The following data cover 14 films with (100) faces. Their electron affinity, minimum direct gap and ionisation energy were calculated with HSE06@PBE, using GPAW. Each structure had first been relaxed with LDA.

```
crystal          crystal structure    film  electron affinity (eV)  minimum direct gap (eV)  ionisation energy (eV)
RbGaF4(100)                  I-4m2   7.4 Å                   3.052                    7.470                  10.497
Al2O3(100)                    C2/m  11.4 Å                   1.880                    6.497                   8.221
KAuCl4(100)                 I4/mcm  10.6 Å                   5.046                    2.927                   7.970
SnO2(100)                 I4_1/amd   6.0 Å                   4.950                    3.043                   7.901
ZrHfO4(100)                   Pmmn   3.5 Å                   1.659                    5.567                   7.153
PbClF(100)                  P4/nmm  10.0 Å                   2.462                    4.610                   6.941
ZrO2(100)                 P4_2/nmc   7.1 Å                   1.595                    5.344                   6.892
Cd2SeS(100)                 Pmn2_1   6.2 Å                   3.692                    2.807                   6.499
ZnGeN2(100)                 Pna2_1  10.8 Å                   4.009                    2.381                   6.390
LiAgS(100)                    Cmcm   4.5 Å                   2.887                    3.538                   6.284
Li3AlGa2O6(100)               C2/m   4.3 Å                   2.263                    3.923                   6.186
Ag2Se(100)                    Cmcm   4.5 Å                   3.471                    2.808                   6.149
NaAg2SbS4(100)               I-42m   9.1 Å                   4.023                    2.267                   6.064
Al3AsP2(100)                  Imm2   5.8 Å                   4.940                    1.216                   5.932
```

The largest electron affinity in the table belongs to KAuCl4(100), at 5.046 eV, and the smallest to ZrO2(100), at 1.595 eV. Crystals with a larger minimum direct gap tend to have a smaller electron affinity. One departure from the tendency involves RbGaF4(100) and ZrO2(100). Although RbGaF4(100) has the larger minimum direct gap of the two, at 7.470 eV against 5.344 eV, its electron affinity of 3.052 eV is larger than the 1.595 eV of ZrO2(100). Averaged over the 5 crystals that contain oxygen, the electron affinity is 2.469 eV. For the others the mean is 3.731 eV.